Here are 9 films that contain aluminium, each with its ionisation energy, band gap and mean nearest-neighbour distance as calculated by PBE. The calculations were run in VASP.

```
crystal            crystal structure                    film  ionisation energy (eV)  band gap (eV)  mean nearest-neighbour distance (Å)
Al3PN2(100)                     Imm2                   5.0 Å                    5.21            1.1                                 1.93
AlGaIn2Sb4(11-20)                R3m                   4.6 Å                    4.90            1.1                                 2.72
ScAlN2(11-20)                    R3m                  11.5 Å                    4.12            1.9                                 1.93
InAlN2(110)                    I-42d                  10.1 Å                    5.29            0.9                                 1.94
Al2GaSb2As(100)                 Imm2                   6.4 Å                    4.98            0.2                                 2.55
Sc3Al2GaN6(11-20)                  –  9 Å, Ga at the surface                    3.86            1.0                                 2.04
AlB2N3(100)                     Imm2                   4.1 Å                    5.48            1.2                                 1.55
VAlO4(100)                     I-4m2                   5.5 Å                    7.35            0.8                                 1.77
AlAs(10-10)                 wurtzite                  10.5 Å                    5.34            1.6                                 2.44
```

There is no evident pattern connecting the mean nearest-neighbour distance with the band gap among these crystals. The largest band gap belongs to ScAlN2(11-20) (1.9 eV), while Al2GaSb2As(100) has the smallest (0.2 eV). The crystals ScAlN2(11-20) and InAlN2(110) have nearly the same mean nearest-neighbour distance, 1.93 Å and 1.94 Å, yet their band gap differs clearly: 1.9 eV against 0.9 eV.